The following table holds calculated values. It gives the volume per atom and degree of spin polarisation near the Fermi level for 10 crystals of two elements. The calculations used BLYP in SIESTA.

| crystal | structure | volume per atom (Å³) | degree of spin polarisation (%) |
|---|---|---|---|
| AlCo3 | Immm | 12.0 | 63.16 |
| CoRu | NiAs type | 13.1 | 13.51 |
| VO2 | P4_2/mnm | 10.3 | 99.43 |
| Co3Pd | C2/m | 12.8 | 74.66 |
| CoRu | CsCl type | 13.2 | 37.54 |
| Co3Cu | C2/m | 11.6 | 70.28 |
| CoNi | NiAs type | 11.2 | 72.81 |
| TiCo | CsCl type | 13.7 | 33.97 |
| CoCu | NiAs type | 11.8 | 65.94 |
| CoRu3 | Pmm2 | 13.7 | 0.86 |

Among these crystals, the degree of spin polarisation near the Fermi level is highest for VO2 (99.43 %). It is lowest for CoRu3 (0.86 %). As a rule, a larger volume per atom goes with a lower degree of spin polarisation near the Fermi level in this table. Compare Co3Pd with Co3Cu. The volume per atom is larger for Co3Pd (12.8 Å³ against 11.6 Å³). The degree of spin polarisation near the Fermi level is higher for Co3Pd (74.66 % against 70.28 %). This runs against the tendency. Of the crystals in the table, 3 contain ruthenium. For these, the degree of spin polarisation near the Fermi level averages 17.30 %. For the rest, it averages 68.61 %. Measured volumes are usually slightly smaller than those from BLYP. So the calculated densities are slightly too low.